Listed here are 13 point defects in crystals that contain vanadium together with their change in volume per atom, distance to the site's neighbours, maximum atomic spin moment and density of states near the Fermi level, each obtained from a PBE+D3(BJ) calculation in GPAW 26.7.0.

```
crystal	crystal structure	defect	change in volume (%)	mean distance to neighbours (Å)	max. spin moment of an atom (μB)	DOS within 0.4 eV of the Fermi level (states/eV per atom)
VMoSe2S2	P3m1	Bi-doped, cell of 24 atoms	4.6	2.688	0.6	0.53
HfVS4	P-3m1	Nb-doped, cell of 24 atoms	-2.6	2.462	1.1	0.46
VMoTe2S2	P-6m2	12.5% Cl	1.1	2.525	0.6	0.64
TaVS4	P-6m2	Nb-doped, cell of 24 atoms	-0.3	2.455	0.8	0.53
VMoS4	P-6m2	I-doped, cell of 24 atoms	1.9	2.738	0.3	0.36
VMoSeS3	P3m1	Sc-doped, cell of 24 atoms	2.3	2.534	0.0	0.38
VWS4	P-6m2	6.25% Br	1.5	2.543	0.0	0.32
V2SeS3	P3m1	8.33% Br	1.7	2.541	0.7	0.55
VWTe2S2	P3m1	Bi-doped, cell of 24 atoms	0.5	2.928	0.9	0.37
TiVSe2S2	P3m1	12.5% Cl	0.4	2.500	0.8	0.47
V2Mo2Se3S5	P3m1	16.7% As	-1.2	2.600	0.7	0.38
VBiC2	P3m1	25% Zr	5.7	2.217	0.2	0.40
VPBr	P6_3mc	Se-doped, cell of 24 atoms	-1.1	2.509	0.5	0.63
```

Taken as a whole, the table shows a tendency for the change in volume per atom to be smaller in crystals whose maximum atomic spin moment is larger. Not every pair follows the pattern. For Bi-doped VMoSe2S2 and VWS4 with 6.25% Br, the maximum atomic spin moments are 0.6 μB and 0.0 μB, so Bi-doped VMoSe2S2 has the larger maximum atomic spin moment, yet the changes in volume per atom are 4.6 % and 1.5 %, and the change in volume per atom of Bi-doped VMoSe2S2 is the larger one.